Calculated shear modulus and maximum zone-centre phonon frequency without LO shift of crystals that contain aluminium

For 14 crystals that contain aluminium, we calculated the shear modulus and maximum zone-centre phonon frequency without LO shift with PET-MAD-S 1.6, using UPET 0.3.1, and the results are collected in the table below.

| crystal | shear modulus (GPa) | max. phonon at Γ, no LO shift (cm⁻¹) |
|---|---|---|
| ScAlN2 (P4/mmm) | 186.2 | 651.10 |
| Sc2AlInN4 (Pmmm) | 149.2 | 666.16 |
| Ti3Al2Mo3C4 (P-3m1) | 106.8 | 634.06 |
| Ta2NbAl12W (Pmmm) | 100.1 | 373.69 |
| TiAl (P4/mmm) | 71.1 | 333.94 |
| AlGa3In4AsN7 (Pm) | 68.1 | 704.13 |
| Al3P2N (P3m1) | 54.6 | 691.16 |
| Al3Ga4As4P3 (R3m) | 43.0 | 442.72 |
| TiAl2Ag (P4/mmm) | 41.0 | 280.42 |
| Sc2AlGaAs4 (P4/mmm) | 40.9 | 247.95 |
| Al3InAs4 (P-43m) | 35.2 | 360.95 |
| AlInBiAs (Pmm2) | 25.0 | 313.34 |
| Al2CuAg2 (Immm) | 24.2 | 280.92 |
| AlCuTe2 (R-3m) | 21.4 | 267.22 |

In general, the shear modulus is higher where the maximum zone-centre phonon frequency without LO shift is higher, although the trend is not strict. Compare AlGa3In4AsN7 with ScAlN2. The maximum zone-centre phonon frequency without LO shift is higher for AlGa3In4AsN7 (704.13 cm⁻¹ against 651.10 cm⁻¹), but the shear modulus of AlGa3In4AsN7 is lower (68.1 GPa against 186.2 GPa). The highest maximum zone-centre phonon frequency without LO shift in the table belongs to AlGa3In4AsN7 (704.13 cm⁻¹), and the lowest belongs to Sc2AlGaAs4 (247.95 cm⁻¹).